**Crystals with the rutile structure and their lattice parameter c, mean nearest-neighbour distance and density of states near the Fermi level**

Table entries give the lattice parameter c, mean nearest-neighbour distance and density of states near the Fermi level for 6 crystals with the rutile structure. These values come from revPBE calculations carried out in SIESTA. Unlike the other columns, the mean atomic mass comes from the formula alone.

```
crystal	mean atomic mass (u)	c (Å)	mean nearest-neighbour distance (Å)	DOS within 0.2 eV of the Fermi level (states/eV per atom)
WO2	71.95	2.7181	1.990	0.314
NbO2	41.63	2.9350	2.040	0.540
Ti2N	36.58	3.0542	2.091	0.510
IrO2	74.74	3.1885	1.979	0.517
Hf2N	123.66	3.2765	2.245	0.423
IrSe2	116.72	3.9598	2.504	1.203
```

The lattice parameter c ranges from 2.7181 Å for WO2 to 3.9598 Å for IrSe2. The table shows a tendency for the mean atomic mass to grow as the lattice parameter c grows. Ti2N and WO2 run against this tendency. Ti2N has the larger lattice parameter c (3.0542 Å against 2.7181 Å), yet its mean atomic mass is lower (36.58 u against 71.95 u). The mean lattice parameter c is 2.9472 Å for the 3 crystals that contain oxygen. It is 3.4302 Å for all other crystals in the table.